The table lists surface energy and work function for 12 films that contain rhodium, all calculated with r2SCAN in GPAW.

| crystal | crystal structure | film | surface energy (J/m²) | work function (eV) |
|---|---|---|---|---|
| RhRu(001) | C2/m | 16.5 Å | 2.67 | 4.972 |
| Al2RhIr(110) | P4/mmm | 6.3 Å | 2.07 | 4.913 |
| RhPb(10-10) | P6/mmm | 16.4 Å | 1.09 | 4.076 |
| CuRhO2(11-20) | R-3m | 4.6 Å | 1.55 | 4.694 |
| RhPb2(101) | I4/mcm | 4.4 Å | 0.65 | 4.158 |
| RhW(100) | Pmma | 6.6 Å | 2.69 | 4.950 |
| TiRhAs(110) | half-Heusler | 6.2 Å | 1.83 | 4.104 |
| LiRh2As(110) | Heusler | 10.3 Å | 0.96 | 4.028 |
| YRh2Si2(100) | I4/mmm | 8.0 Å | 2.04 | 4.207 |
| RhSn(001) | P2_13 | 5.1 Å | 1.03 | 4.404 |
| RhGe(001) | Pnma | 9.7 Å | 1.66 | 4.587 |
| Al2NiRh(110) | P4/mmm | 8.3 Å | 1.74 | 4.825 |

A tendency is clear: where the surface energy is higher, the work function is mostly larger too. Compare TiRhAs(110) with CuRhO2(11-20): TiRhAs(110) has the higher surface energy, 1.83 J/m² against 1.55 J/m², and still its work function (4.104 eV) is smaller than that of CuRhO2(11-20) (4.694 eV). The work function is largest for RhRu(001) (4.972 eV) and smallest for LiRh2As(110) (4.028 eV).